### Calculated electronic permittivity, volume per atom, minimum direct gap and maximum zone-centre phonon frequency without LO shift of crystals of three elements

The table below holds the electronic permittivity, volume per atom, minimum direct gap and maximum zone-centre phonon frequency without LO shift for 19 crystals of three elements. All values are computed with LDA in VASP.

| crystal | electronic relative permittivity | volume per atom (Å³) | minimum direct gap (eV) | max. phonon at Γ, no LO shift (cm⁻¹) |
|---|---|---|---|---|
| MgBe2N2 (P-3m1) | 4.5 | 7.37 | 5.46 | 809.8 |
| YAlO3 (cubic perovskite) | 4.6 | 9.70 | 3.39 | 825.9 |
| AlInO3 (R3c) | 4.1 | 9.95 | 2.57 | 694.5 |
| GaAlN2 (P-6m2) | 5.4 | 10.24 | 2.07 | 686.8 |
| LuTaO4 (P-4m2) | 5.9 | 10.57 | 2.81 | 690.8 |
| ZrHfO4 (P-4m2) | 5.4 | 10.67 | 4.29 | 671.9 |
| GaAlN2 (P-4m2) | 5.1 | 10.69 | 3.02 | 703.9 |
| Li2CN2 (I4/mmm) | 2.8 | 11.03 | 3.43 | 2096.4 |
| SrTiO3 (cubic perovskite) | 6.4 | 11.52 | 2.14 | 558.9 |
| GaAgO2 (P6_3/mmc) | 6.3 | 11.55 | 2.05 | 712.2 |
| MgTiO3 (P4mm) | 4.4 | 11.72 | 3.08 | 801.6 |
| ScInO3 (R3c) | 4.8 | 11.87 | 2.97 | 642.7 |
| HfGeO4 (I-4m2) | 4.2 | 11.97 | 3.61 | 761.0 |
| KHF2 (I4/mcm) | 2.0 | 12.13 | 7.29 | 1751.5 |
| SrMgO2 (R-3m) | 3.8 | 12.54 | 3.74 | 500.9 |
| MgSnO3 (P4mm) | 4.2 | 13.22 | 1.48 | 698.5 |
| ScHF2 (P4/mmm) | 2.9 | 15.17 | 2.74 | 1482.9 |
| TiPtSn (half-Heusler) | 19.9 | 19.10 | 1.55 | 222.4 |
| HfRhSb (half-Heusler) | 15.6 | 19.73 | 1.83 | 210.1 |

I find the highest maximum zone-centre phonon frequency without LO shift for Li2CN2 (2096.4 cm⁻¹) and the lowest maximum zone-centre phonon frequency without LO shift for HfRhSb (210.1 cm⁻¹). Crystals with a higher electronic permittivity mostly have a lower maximum zone-centre phonon frequency without LO shift. GaAgO2 has a higher electronic permittivity than SrMgO2 (6.3 against 3.8), yet its maximum zone-centre phonon frequency without LO shift is higher (712.2 cm⁻¹ against 500.9 cm⁻¹).